Mean nearest-neighbour distance, density and formation energy of crystals of space group P-4m2

This table holds calculated mean nearest-neighbour distance, density and formation energy of 8 crystals of space group P-4m2. Method: PET-OMAD-S, program: UPET.

```json
[
  {"crystal": "TaSiGe2", "mean nearest-neighbour distance (Å)": 2.4285, "density (g/cm³)": 6.497, "formation energy (eV/atom)": 0.6561},
  {"crystal": "BSbN2", "mean nearest-neighbour distance (Å)": 1.7838, "density (g/cm³)": 6.464, "formation energy (eV/atom)": 0.2683},
  {"crystal": "TaSi5Ge6", "mean nearest-neighbour distance (Å)": 2.4075, "density (g/cm³)": 4.811, "formation energy (eV/atom)": 0.2344},
  {"crystal": "LuZnAlC2", "mean nearest-neighbour distance (Å)": 2.1758, "density (g/cm³)": 6.996, "formation energy (eV/atom)": 0.1083},
  {"crystal": "HgSnSe2", "mean nearest-neighbour distance (Å)": 2.7334, "density (g/cm³)": 6.024, "formation energy (eV/atom)": -0.1450},
  {"crystal": "HfAlTlAs2", "mean nearest-neighbour distance (Å)": 2.7176, "density (g/cm³)": 7.182, "formation energy (eV/atom)": -0.1490},
  {"crystal": "In3AgSb2Se2", "mean nearest-neighbour distance (Å)": 2.6955, "density (g/cm³)": 5.750, "formation energy (eV/atom)": -0.1938},
  {"crystal": "CdPbTe2", "mean nearest-neighbour distance (Å)": 2.9035, "density (g/cm³)": 5.951, "formation energy (eV/atom)": -0.2014}
]
```

A lower formation energy is mostly found in crystals whose mean nearest-neighbour distance is larger. An exception: TaSiGe2 has a larger mean nearest-neighbour distance than LuZnAlC2 (2.4285 Å against 2.1758 Å), while its formation energy is higher (0.6561 eV/atom against 0.1083 eV/atom). The tendency also fails for HgSnSe2 and In3AgSb2Se2. With 2.7334 Å against 2.6955 Å, HgSnSe2 has the larger mean nearest-neighbour distance, while its formation energy is higher: -0.1450 eV/atom against -0.1938 eV/atom. TaSiGe2 has the highest formation energy in the table, 0.6561 eV/atom, and CdPbTe2 the lowest, -0.2014 eV/atom.